## Ionisation energy, electron affinity and band gap of films with (10-10) faces

This table gathers calculated ionisation energy, electron affinity and band gap for 7 films with (10-10) faces. The calculations were done in GPAW with PBE0@PBE. The geometries were not relaxed in this step, but earlier with PBE.

```
crystal         crystal structure             film  ionisation energy (eV)  electron affinity (eV)  band gap (eV)
MgZnSe2(10-10)             P6_3mc            7.2 Å                    6.94                   3.453            3.5
ZnS(10-10)                 P6_3mc            7.8 Å                    6.27                   3.518            2.8
MgCd2O3(10-10)              P-3m1            5.6 Å                    7.13                   4.575            2.6
C(10-10)                 P6_3/mmc  8.7 Å, H-capped                    4.02                   0.477            3.5
GaN(10-10)               wurtzite            5.6 Å                    6.95                   3.330            3.6
ZnO(10-10)               wurtzite            8.5 Å                    7.77                   4.415            3.4
BN(10-10)                wurtzite            6.6 Å                    6.92                   0.731            6.2
```

ZnO(10-10) has the highest ionisation energy here, 7.77 eV, while C(10-10) has the lowest ionisation energy, 4.02 eV. On the whole, the ionisation energy goes up with the electron affinity: where the electron affinity is larger, the ionisation energy tends to be higher too. The tendency does not hold everywhere. Compare ZnS(10-10) and GaN(10-10): the electron affinity is 3.518 eV for ZnS(10-10) and 3.330 eV for GaN(10-10), while the ionisation energy is 6.27 eV for ZnS(10-10) and 6.95 eV for GaN(10-10), so the ionisation energy of ZnS(10-10) is lower.